## Films with (010) faces and their surface energy and minimum direct gap

The table lists the surface energy and minimum direct gap of 12 films with (010) faces. All values were calculated with PBEsol in the unnamed plane-wave code.

\begin{tabular}{lrrrr}
\hline
crystal & crystal structure & film & surface energy (J/m²) & minimum direct gap (eV) \\
\hline
AlGa3As2P2(010) & Cm & 3.9 Å & 0.654 & 1.899 \\
TlAgTe(010) & Pnma & 4.8 Å & 0.298 & 0.406 \\
Sb4Te3Se3(010) & C2/m & 8.3 Å & 0.353 & 0.910 \\
SrAgBiSe3(010) & P2\_1/m & 10.4 Å & 0.524 & 1.426 \\
AlGa3P2N2(010) & Cm & 7.0 Å & 0.905 & 1.653 \\
HfTiO4(010) & Pc & 9.9 Å & 1.526 & 3.091 \\
CdPbAsP(010) & Cc & 4.3 Å & 0.451 & 1.092 \\
GaIn2AsP2(010) & Cc & 6.2 Å & 0.701 & 0.827 \\
Bi2Se3(010) & Pnma & 6.2 Å & 0.441 & 1.193 \\
SrW2O6(010) & C2/m & 17.6 Å & 1.000 & 1.395 \\
BaSrZn2S2O2(010) & Amm2 & 3.9 Å & 0.553 & 2.713 \\
NbGaO4(010) & P2/c & 16.7 Å & 1.171 & 2.887 \\
\hline
\end{tabular}

As a rule, a larger minimum direct gap goes with a higher surface energy in this table. An exception is BaSrZn2S2O2(010). Its minimum direct gap of 2.713 eV is larger than the 1.395 eV of SrW2O6(010). Its surface energy of 0.553 J/m² is lower than the 1.000 J/m² of SrW2O6(010). The largest minimum direct gap in the table belongs to HfTiO4(010), at 3.091 eV. The smallest belongs to TlAgTe(010), at 0.406 eV. Group the crystals by whether they contain oxygen. There are 4 that do, with a mean minimum direct gap of 2.522 eV. The others have a mean minimum direct gap of 1.176 eV.